Mean nearest-neighbour distance and basal-plane Drude plasma energy of crystals of two elements

The table lists the mean nearest-neighbour distance and basal-plane Drude plasma energy of 9 crystals of two elements, all calculated with PBEsol in GPAW.

| crystal | mean nearest-neighbour distance (Å) | basal-plane Drude plasma energy (eV) |
|---|---|---|
| CuRu (WC type) | 2.61 | 7.92 |
| WGe (WC type) | 2.56 | 3.04 |
| TaNb (CsCl type) | 2.84 | 9.15 |
| Ta2Ge (CdI2 type) | 2.63 | 4.10 |
| CuPt3 (P4/mmm) | 2.66 | 7.43 |
| V2B (CdI2 type) | 2.09 | 4.84 |
| TiCu (P4/nmm) | 2.57 | 4.63 |
| TlCd (P4/mmm) | 3.26 | 9.38 |
| WMo2 (I4/mmm) | 2.72 | 8.14 |

The basal-plane Drude plasma energy and the mean nearest-neighbour distance mostly rise together in this table. V2B and Ta2Ge run against this trend: V2B has the higher basal-plane Drude plasma energy (4.84 eV against 4.10 eV), yet its mean nearest-neighbour distance is smaller, 2.09 Å against 2.63 Å.